Point defects in crystals that contain germanium: maximum gap near the Fermi level and distance to the site's neighbours

This table lists maximum gap near the Fermi level and distance to the site's neighbours for 12 point defects in crystals that contain germanium. All values were calculated with rev-vdW-DF2 in VASP.

```
crystal      crystal structure                             defect  max. gap near the Fermi level (eV)  mean distance to neighbours (Å)
GeSb2S4                    R3m         Sn-doped, cell of 28 atoms                               0.202                            2.839
Ge2As2Te5                P-3m1          P-doped, cell of 36 atoms                               0.216                            2.889
GeBi2Sb2Te7               P3m1         Pb-doped, cell of 36 atoms                               0.262                            3.212
Ge3SnTeSe3                  Pm                            8.33% P                               0.284                            2.450
GeBi4Te7                 P-3m1          I-doped, cell of 36 atoms                               0.301                            3.414
GeSb2Se4                     –  Sn-doped, sheet, cell of 28 atoms                               0.301                            2.943
ScGe2SbTe5                P3m1                             20% Cl                               0.341                            2.964
Ge2TeS                     R3m                              25% N                               0.347                            1.956
Ge2Sb2Te5                P-3m1                           12.5% Ti                               0.417                            2.856
Ge2Bi2Te5                P-3m1         As-doped, cell of 36 atoms                               0.563                            2.924
GeBi2Te4                  R-3m          I-doped, cell of 28 atoms                               0.577                            3.249
Ge8Se7S                     Pm                           7.14% Br                               0.583                            2.917
```

No clear trend links distance to the site's neighbours and maximum gap near the Fermi level in these data. The maximum gap near the Fermi level ranges from 0.202 eV for Sn-doped GeSb2S4 to 0.583 eV for Ge8Se7S with 7.14% Br. Pb-doped GeBi2Sb2Te7 and I-doped GeBi2Te4 have nearly the same distance to the site's neighbours, 3.212 Å and 3.249 Å. Their maximum gaps near the Fermi level differ clearly, at 0.262 eV and 0.577 eV.